**Mean nearest-neighbour distance and band gap in a set of single layers**

For this report, the mean nearest-neighbour distance and band gap of 8 single layers were calculated with PBEsol using VASP 6.6.1, and the results are collected in the following table.

| crystal | mean nearest-neighbour distance (Å) | band gap (eV) |
|---|---|---|
| ZrSnTe2Se2 | 2.77 | 0.00 |
| KBiCl4 | 2.76 | 2.69 |
| TiMoSe4 | 2.52 | 0.00 |
| WPBr | 2.50 | 0.42 |
| Ga6Te3SeS2 | 2.44 | 1.47 |
| SiSeS | 2.37 | 0.58 |
| Ge | 2.33 | 0.00 |
| MgGeSn2O4 | 2.06 | 2.47 |

In this table, the band gap and the mean nearest-neighbour distance do not seem to be related in any clear way.